Using PET-OMAD-S in UPET, the basal-plane thermal expansion coefficient at 300 K and formation energy were calculated for 9 crystals of space group R-3m that contain sulfur, and these values make up the table below. The column for mean atomic mass follows from the formula alone and is therefore not a calculated result.

| crystal | basal-plane thermal expansion coefficient at 300 K (×10⁻⁶/K) | formation energy (eV/atom) | mean atomic mass (u) |
|---|---|---|---|
| RbScS2 | 15 | -1.784 | 49 |
| NaInS2 | 19 | -0.914 | 50 |
| RbYS2 | 14 | -1.920 | 60 |
| CsYS2 | 10 | -1.918 | 71 |
| KBiS2 | 22 | -0.837 | 78 |
| RbLuS2 | 23 | -1.724 | 81 |
| RbBiS2 | 18 | -0.819 | 90 |
| InTlS2 | 10 | -0.552 | 96 |
| CsBiS2 | 21 | -0.823 | 102 |

The series KBiS2 22 ×10⁻⁶/K, RbBiS2 18 ×10⁻⁶/K, CsBiS2 21 ×10⁻⁶/K shows no steady trend in basal-plane thermal expansion coefficient at 300 K as one element is replaced by the next one down its group. There is no clear link between the mean atomic mass and the basal-plane thermal expansion coefficient at 300 K in the data collected here. A mean basal-plane thermal expansion coefficient at 300 K of 20 ×10⁻⁶/K is found for the 3 crystals that contain bismuth, against 15 ×10⁻⁶/K for all the others.